Point defects in crystals that contain sulfur: outward shift of the neighbours, gap between filled and empty levels and maximum shift of a host atom

The following table gives calculated values of outward shift of the neighbours, gap between filled and empty levels and maximum shift of a host atom for 16 point defects in crystals that contain sulfur. All calculations used rVV10 and were run in the unnamed code.

```
crystal        crystal structure                                                     defect  mean outward shift of neighbours (Å)  gap between filled and empty levels (eV)  max. shift of a host atom (Å)
W2Mo2Se3S5                  P3m1  Mo-on-W antisite (next to 3 S and 3 Se), cell of 48 atoms                                   0.0                                     0.214                           0.01
Hf5Se9S                     P3m1                         Se-on-S antisite, cell of 60 atoms                                   0.0                                     0.428                           0.04
Mo4Te4Se3S                  P3m1          Te-on-Se antisite (site 2 of 3), cell of 48 atoms                                   0.1                                     0.172                           0.07
Sn2SeS                    Pmn2_1                         S-on-Se antisite, cell of 32 atoms                                  −0.1                                     0.789                           0.09
Ge4TeSe2S                     Pm           S-on-Se antisite (site 1 of 2), cell of 32 atoms                                  −0.1                                     0.715                           0.10
Pt3SnSe4S4                  P2/m           S-on-Pt antisite (site 3 of 3), cell of 24 atoms                                   0.1                                     0.000                           0.10
Al4TeSeS2                   P3m1                         S-on-Te antisite, cell of 72 atoms                                  −0.1                                     0.905                           0.11
PbSnS2                      Amm2           Sn-on-S antisite (5-fold site), cell of 24 atoms                                   0.1                                     0.000                           0.15
CrSBr                       Pmmn                               Cr vacancy, cell of 35 atoms                                   0.1                                     0.037                           0.25
Ge2SnSb6Te9S3                 Cm          Te-on-Sb antisite (site 2 of 4), cell of 42 atoms                                   0.1                                     0.000                           0.26
Cu2SO4                      Fddd                                O vacancy, cell of 27 atoms                                  −0.3                                     1.080                           0.29
SnS                         Pnma                         Sn-on-S antisite, cell of 32 atoms                                   0.2                                     0.000                           0.33
W3MoS8                     P-6m2                  W vacancy (site 2 of 2), cell of 35 atoms                                   0.0                                     0.069                           0.33
WMoSe2S2                    P3m1                  W vacancy (next to 6 S), cell of 35 atoms                                   0.0                                     0.042                           0.34
W4Se7S                        Pm                  W vacancy (site 2 of 4), cell of 23 atoms                                   0.0                                     0.119                           0.44
SbAsS3                      C2/m                               Sb vacancy, cell of 29 atoms                                   0.1                                     0.000                           0.84
```

The outward shift of the neighbours and the gap between filled and empty levels tend to run in opposite directions: where the outward shift of the neighbours is larger, the gap between filled and empty levels is usually smaller. The trend does not hold for every pair. The Te-on-Se antisite in Mo4Te4Se3S has the larger outward shift of the neighbours (0.1 Å against 0.0 Å), yet its gap between filled and empty levels is larger than that of the W vacancy in WMoSe2S2 (0.172 eV against 0.042 eV).